Values of longitudinal speed of sound and mean nearest-neighbour distance for a set of crystals that contain cadmium

Each row of the table is one of 10 crystals that contain cadmium. The longitudinal speed of sound and mean nearest-neighbour distance are given for each. The calculations used PBE and were run in the unnamed plane-wave code.

| crystal | structure | longitudinal speed of sound (km/s) | mean nearest-neighbour distance (Å) |
|---|---|---|---|
| CdHg2Te2Se | P3m1 | 2.8 | 2.79 |
| ZnCdSnO4 | Pmma | 5.5 | 2.06 |
| CdPb2TeSe2 | Immm | 3.1 | 3.02 |
| ZnCdAs4 | F222 | 3.6 | 2.53 |
| ZnCd3Se3S | R3m | 3.8 | 2.51 |
| Cd2Sb2O7 | C2/m | 4.5 | 1.98 |
| Mg2Zn3CdO6 | P31m | 5.9 | 2.00 |
| Cd6TeSe2S3 | Cm | 3.6 | 2.62 |
| CdHg2Te3 | P3m1 | 2.8 | 2.87 |
| Cd2AgCCl | Imma | 3.9 | 2.46 |

The longitudinal speed of sound and the mean nearest-neighbour distance tend to move in opposite directions in this table. A crystal with a higher longitudinal speed of sound will most often have a smaller mean nearest-neighbour distance. A few may break the pattern. The trend does not hold for every pair. Compare CdPb2TeSe2 with CdHg2Te2Se. The longitudinal speed of sound of CdPb2TeSe2 is 3.1 km/s, that of CdHg2Te2Se is 2.8 km/s. But the mean nearest-neighbour distance of CdPb2TeSe2 is larger, at 3.02 Å against 2.79 Å. In this table, 3 crystals contain oxygen. Their mean longitudinal speed of sound is 5.3 km/s. The remaining crystals average 3.4 km/s.